**Shear modulus and elastic constant C44 of crystals that contain arsenic**

This table gives calculated shear modulus and elastic constant C44 for 14 crystals that contain arsenic. All values come from PBEsol calculations that we run in the unnamed code.

```
crystal	shear modulus (GPa)	C44 (GPa)
B4AsP3 (R3m)	153.2	140.75
TiVAs (P4/nmm)	75.8	68.42
Ga3AsN2 (I-4m2)	57.2	77.62
Al3AsN2 (I-4m2)	50.3	83.05
TaAs (rock salt)	47.3	11.31
Al4AsP3 (R3m)	44.1	38.80
AlInAsP (P3m1)	33.6	27.44
In3AsP2 (I-4m2)	30.1	39.86
Ga2In5As7 (R3m)	28.4	25.23
GaIn6As7 (R3)	27.8	24.47
In3AsN2 (I-4m2)	27.0	35.62
InAs (zinc blende)	26.6	35.50
PtAs (NiAs type)	26.6	13.20
AlInSbAs (P3m1)	26.4	21.08
```

Most crystals follow one pattern here: the higher the shear modulus, the higher the elastic constant C44. TaAs does not follow this trend. Its shear modulus is higher than that of In3AsN2 (47.3 GPa against 27.0 GPa), but its elastic constant C44 is lower (11.31 GPa against 35.62 GPa).

For the elastic constant C44, we find a mean of 29.89 GPa among the 7 crystals that contain indium and a mean of 61.88 GPa among the others. Here only one element changes, each time to the one below it in the same group, and the elastic constant C44 drops every time (Al3AsN2 83.05 GPa, Ga3AsN2 77.62 GPa, In3AsN2 35.62 GPa).